# Calculated values of electron mean free path at 300 K and lattice parameter c: crystals of space group R3m that contain carbon

Calculated electron mean free path at 300 K and lattice parameter c are given below for 15 crystals of space group R3m that contain carbon. All values were obtained with r2SCAN using the unnamed code.

| crystal | electron mean free path at 300 K (nm) | c (Å) |
|---|---|---|
| WMoC | 6.6 | 14.59 |
| TiVCN | 2.4 | 14.60 |
| TaWC | 5.1 | 14.75 |
| TiTaCN | 4.8 | 15.18 |
| HfTaCN | 3.9 | 15.67 |
| ZrHfC | 5.3 | 15.94 |
| TaVC2 | 4.8 | 16.09 |
| TiTaC2 | 7.5 | 16.49 |
| V2GaC | 6.7 | 19.38 |
| V2AlC | 6.7 | 19.74 |
| GaMo2C | 6.4 | 19.91 |
| Ta2GaC | 8.6 | 20.55 |
| Ta2AlC | 10.6 | 21.01 |
| Nb2AlC | 9.1 | 21.04 |
| TiVMoC2 | 7.4 | 21.17 |

Of the crystals listed, Ta2AlC has the longest electron mean free path at 300 K (10.6 nm) and TiVCN the shortest (2.4 nm). As a rule, though not always, a longer electron mean free path at 300 K comes with a larger lattice parameter c.

The tendency does not hold for WMoC and TaVC2. Although WMoC has a longer electron mean free path at 300 K (6.6 nm, against 4.8 nm for TaVC2), its lattice parameter c of 14.59 Å is smaller than the 16.09 Å of TaVC2. Among the 3 crystals that contain nitrogen, the electron mean free path at 300 K averages 3.7 nm. Among the remaining crystals it averages 7.1 nm.